### Crystals of four elements: density, mean nearest-neighbour distance and formation energy

The workflow computed density, mean nearest-neighbour distance and formation energy for 7 crystals of four elements. It used PET-OMat-S as the method and UPET as the program. The results are collected in the following table.

```
crystal             density (g/cm³)  mean nearest-neighbour distance (Å)  formation energy (eV/atom)
CsGeI2Br (Fmmm)               4.368                                 3.14                      -1.002
NbAlCoNi (Pmmm)               7.365                                 2.57                      -0.283
MnFe2CoNi12 (R-3m)            8.744                                 2.48                      -0.069
CaLaNi2S6 (Fm-3m)             4.348                                 2.46                      -0.856
Mg2ZnSe2S (Cmc2_1)            3.433                                 2.44                      -1.109
Y2Al3Ga3N8 (Pm)               4.682                                 1.96                      -0.989
AlGa2B3N6 (Cm)                4.532                                 1.65                      -0.647
```

Sorting by formation energy gives a rough picture of the density. Crystals with a higher formation energy mostly also have a higher density. The tendency does not hold for every pair. For CaLaNi2S6, the formation energy is higher than for CsGeI2Br (-0.856 eV/atom and -1.002 eV/atom), but the density is lower (4.348 g/cm³ and 4.368 g/cm³). Consider the 3 crystals that contain nickel. Their density averages 6.819 g/cm³. The remaining crystals average 4.254 g/cm³. The highest density in the table is that of MnFe2CoNi12, 8.744 g/cm³. The lowest is that of Mg2ZnSe2S, 3.433 g/cm³.